### Table of maximum atomic spin moment, distance to the site's neighbours and change in volume per atom for point defects in crystals that contain tungsten

Here are 8 point defects in crystals that contain tungsten with their maximum atomic spin moment, distance to the site's neighbours and change in volume per atom, calculated with PBE+D3(BJ) using VASP.

```
crystal	crystal structure	defect	max. spin moment of an atom (μB)	mean distance to neighbours (Å)	change in volume (%)
W3MoS8	Pmm2	Fe-doped, cell of 24 atoms	1.738	2.332	-0.54
TaWS4	P-6m2	V-doped, cell of 24 atoms	0.828	2.382	-1.45
TaWSe2S2	P3m1	Cr-doped, cell of 24 atoms	1.617	2.428	-1.62
WMoSe4	P-6m2	Fe-doped, cell of 24 atoms	1.920	2.455	-0.30
TaReW2Se8	Pmm2	Cr-doped, cell of 24 atoms	1.011	2.479	-0.44
VWS4	P-6m2	25% Br	0.000	2.507	5.34
VW3S8	P-6m2	11.1% Bi	0.719	2.687	3.59
VW3Se4S4	P-6m2	25% I	0.600	2.818	3.02
```

VWS4 with 25% Br has the largest change in volume per atom in the table, at 5.34 %, and Cr-doped TaWSe2S2 the smallest, at -1.62 %. Crystals with a larger distance to the site's neighbours mostly have a larger change in volume per atom as well, though not in every case. Against this, Cr-doped TaWSe2S2 has a larger distance to the site's neighbours than Fe-doped W3MoS8 (2.428 Å against 2.332 Å), while its change in volume per atom is smaller: -1.62 % against -0.54 %. The same goes for VW3Se4S4 with 25% I compared with VWS4 with 25% Br. Its distance to the site's neighbours is larger, 2.818 Å versus 2.507 Å, but its change in volume per atom, at 3.02 %, is smaller than the 5.34 % of VWS4 with 25% Br. A mean change in volume per atom of 3.98 % holds for the 3 crystals that contain vanadium, compared with -0.87 % for the others.